This table holds calculated maximum gap near the Fermi level, outward shift of the neighbours and maximum shift of a host atom for 13 point defects in crystals that contain silicon. The method is r2SCAN, and the program is VASP 6.6.1.

| crystal | crystal structure | defect | max. gap near the Fermi level (eV) | mean outward shift of neighbours (Å) | max. shift of a host atom (Å) |
|---|---|---|---|---|---|
| Si5GeN8 | Pm | Ge-on-Si antisite (site 4 of 5), cell of 28 atoms | 4.5 | 0.08 | 0.086 |
| SiGeN2O | Cc | Si-on-Ge antisite, cell of 30 atoms | 4.5 | -0.10 | 0.182 |
| ScInSi2O7 | C2 | O vacancy (site 1 of 4), cell of 32 atoms | 3.5 | -0.10 | 0.606 |
| Si3N4 | P6_3/m | Si vacancy, cell of 27 atoms | 3.4 | 0.13 | 0.217 |
| BaSi6N8O | Imm2 | Si vacancy (next to 3 N and 1 O), cell of 31 atoms | 3.4 | 0.09 | 0.193 |
| Si3Ge3N8 | P3 | Ge vacancy (site 1 of 2), cell of 27 atoms | 2.2 | 0.11 | 0.238 |
| SiGeSn2O8 | C2/m | Ge-on-Sn antisite, cell of 36 atoms | 2.1 | -0.11 | 0.131 |
| HfSi3Ge2N8 | C2 | Si vacancy (site 1 of 2), cell of 27 atoms | 1.3 | -0.45 | 1.701 |
| Si4Ge3Sn | Pmm2 | Ge-on-Sn antisite, cell of 32 atoms | 0.7 | -0.13 | 0.134 |
| Si13Ge3 | R3m | Si-on-Ge antisite (site 3 of 3), cell of 32 atoms | 0.7 | -0.03 | 0.038 |
| Zr3Si3N8 | R3 | N vacancy (next to 2 Si), cell of 27 atoms | 0.6 | 0.10 | 0.289 |
| Si5SnC6 | P3m1 | C vacancy (site 2 of 6), cell of 47 atoms | 0.4 | 0.08 | 0.135 |
| SiGe4 | C2/m | Ge vacancy (site 4 of 4), cell of 29 atoms | 0.2 | -0.26 | 0.321 |

Here outward shift of the neighbours says little about maximum gap near the Fermi level. Mean maximum gap near the Fermi level: 3.4 eV for the 4 crystals that contain oxygen, 1.6 eV for the rest.